## Crystals of space group I4_1/amd: mean nearest-neighbour distance and density

For 6 crystals of space group I4_1/amd, the mean nearest-neighbour distance and density were calculated with SevenNet-l3i5 using SevenNet. The results are collected in the following table. The mean atomic mass in the table is not a calculated result but follows directly from the chemical formula.

| crystal | mean nearest-neighbour distance (Å) | mean atomic mass (u) | density (g/cm³) |
|---|---|---|---|
| LaPO4 | 1.7139 | 38.98 | 4.6 |
| SiO2 | 1.7717 | 20.03 | 3.8 |
| CaLi4N2 | 2.0399 | 13.69 | 1.7 |
| SnO2 | 2.0861 | 50.24 | 5.9 |
| ZrO2 | 2.0965 | 41.07 | 4.6 |
| SbO2 | 2.1505 | 51.25 | 5.4 |

Of all crystals listed, SbO2 shows the largest mean nearest-neighbour distance (2.1505 Å). At the other end of the range stands LaPO4, with 1.7139 Å. The data suggest that mean atomic mass and mean nearest-neighbour distance are linked, in the sense that a larger mean nearest-neighbour distance is mostly found together with a higher mean atomic mass. A counterexample is provided by LaPO4 and CaLi4N2. The former has the higher mean atomic mass, 38.98 u as opposed to 13.69 u, but the smaller mean nearest-neighbour distance, 1.7139 Å as opposed to 2.0399 Å.